This table holds calculated values of the minimum direct gaps for 10 crystals of space group I-4m2. The calculations were done in Quantum ESPRESSO 7.5 at the WC level. Before these calculations, the structures were relaxed with a different method, PBEsol. The mean atomic mass is simply worked out from the formula, so it is not a result of the calculations.

| crystal | minimum direct gap (eV) | mean atomic mass (u) |
|---|---|---|
| Al2InN3 | 1.650 | 35.13 |
| Si5Ge | 0.479 | 35.51 |
| Mg4SbNCl2 | 0.663 | 37.99 |
| HfSi2SnO8 | 2.844 | 40.11 |
| ZrHfGe2O8 | 4.231 | 45.25 |
| Be2Cd3TeS4 | 0.715 | 61.11 |
| Mg2Cd3TeS4 | 0.911 | 64.17 |
| Zn5TeSe2S2 | 1.036 | 67.66 |
| Zn2Cd3TeS4 | 0.486 | 72.38 |
| Y2TeSe2 | 0.624 | 92.67 |

The largest minimum direct gap in the table belongs to ZrHfGe2O8 (4.231 eV). The smallest minimum direct gap belongs to Si5Ge (0.479 eV). If we compare the minimum direct gap with the mean atomic mass, no consistent pattern appears for these crystals.